# Calculated band gaps for a set of crystals of three elements

Listed below are 8 crystals of three elements together with their band gaps. These quantities were computed with G0W0@PBE, and the calculations were run in VASP 6.6.1. The atomic positions and cell shapes were taken from earlier relaxations carried out with PBEsol. The column for mean atomic mass is derived from the composition of each crystal rather than from the calculations.

```
crystal,band gap (eV),mean atomic mass (u)
CaMgF4 (P4/mmm),10.0,23.4
ZrTiO4 (I-4m2),3.8,33.8
YGa2N3 (P3m1),2.1,45.1
YGaN2 (Pmc2_1),1.9,46.7
ZnBeSe2 (P3m1),3.5,58.1
RbCdBr3 (cubic perovskite),2.0,87.5
ScNiBi (half-Heusler),0.5,104.2
HfPtGe (half-Heusler),1.5,148.7
```

Crystals with a larger band gap generally have a lower mean atomic mass, although the relation is not strict. A counterexample is provided by ZnBeSe2 and YGa2N3. With a band gap of 3.5 eV, ZnBeSe2 exceeds the 2.1 eV of YGa2N3 in this respect, yet its mean atomic mass is higher: 58.1 u, as opposed to 45.1 u for YGa2N3. Among the crystals in the table, CaMgF4 has the largest band gap, at 10.0 eV, and ScNiBi has the smallest band gap, at 0.5 eV.